The following table holds calculated values. It gives the minimum direct gaps for 15 crystals that contain aluminium. The calculations used TPSS in VASP. The crystal structures had been relaxed beforehand with a different method, r2SCAN. The formula of each crystal gives its mean atomic mass. No calculation is involved in that value.

| crystal | mean atomic mass (u) | minimum direct gap (eV) |
|---|---|---|
| GaAl3As4 (Cc) | 56.29 | 1.5 |
| LuAl2BiO6 (P4/mmm) | 53.39 | 3.1 |
| Al2B3Sb5 (C2) | 69.52 | 1.3 |
| AlGa3B2N6 (Cm) | 28.48 | 1.7 |
| LaYAl2O6 (P4/mmm) | 37.78 | 3.6 |
| AlB2Sb3 (C222_1) | 68.98 | 0.3 |
| NaAlTeS (Pmm2) | 52.41 | 0.8 |
| AlPO4 (P2_1) | 20.33 | 6.1 |
| AlIn6As5P2 (Cm) | 82.32 | 0.3 |
| AlB2N3 (Cmc2_1) | 15.10 | 4.7 |
| LaMgAlO4 (I4mm) | 36.31 | 2.9 |
| AlBO3 (R-3c) | 17.16 | 6.2 |
| SrTiAl2O6 (R32) | 28.54 | 2.0 |
| AlInCdTe2S2 (C2) | 81.93 | 1.3 |
| Al4GeSb2Se (I-42m) | 62.88 | 0.9 |

Of the crystals in the table, 6 contain oxygen. For these, the minimum direct gap averages 4.0 eV. For the rest, it averages 1.4 eV. In most cases, the crystal with the higher mean atomic mass has the smaller minimum direct gap. LuAl2BiO6 and AlGa3B2N6 form an exception. LuAl2BiO6 has the higher mean atomic mass of the two, with 53.39 u against 28.48 u. Its minimum direct gap, however, is larger, with 3.1 eV against 1.7 eV.